## Calculated values of electron affinity, ionisation energy and band gap for a set of films with (001) faces

For this table we calculated the electron affinity, ionisation energy and band gap of 9 films with (001) faces, using rev-vdW-DF2 as implemented in VASP 6.6.1. Before these calculations, the crystal structures had been relaxed with PBEsol.

| crystal | crystal structure | film | electron affinity (eV) | ionisation energy (eV) | band gap (eV) |
|---|---|---|---|---|---|
| NaMgAs(001) | P4/nmm | 14.2 Å | 2.27 | 3.231 | 1.0 |
| SrCaPdO3(001) | – | 13 Å, Ca at the surface | 3.40 | 3.892 | 0.5 |
| Rb2CaH4(001) | – | 15 Å, H at the surface | 1.23 | 4.200 | 3.0 |
| PbTe(001) | rock salt | 9.7 Å | 3.91 | 4.655 | 0.7 |
| CdAs(001) | Pbca | 8.0 Å | 4.09 | 4.815 | 0.7 |
| Rb2CaH3Br(001) | – | 15 Å, Br at the surface | 2.43 | 6.005 | 3.6 |
| AgF(001) | rock salt | 4.9 Å | 5.82 | 6.053 | 0.2 |
| HfTiO4(001) | C2/m | 14.5 Å | 4.18 | 7.098 | 2.9 |
| WPbO4(001) | I4_1/a | 14.9 Å | 4.26 | 7.285 | 3.0 |

As a rule of thumb for this set, the larger the electron affinity, the higher the ionisation energy, with some exceptions. An example that goes the other way: the electron affinity of PbTe(001) (3.91 eV) is larger than that of Rb2CaH3Br(001) (2.43 eV), and still PbTe(001) has a lower ionisation energy, 4.655 eV compared with 6.005 eV. Among the crystals in the table, WPbO4(001) has the highest ionisation energy at 7.285 eV, and NaMgAs(001) has the lowest at 3.231 eV.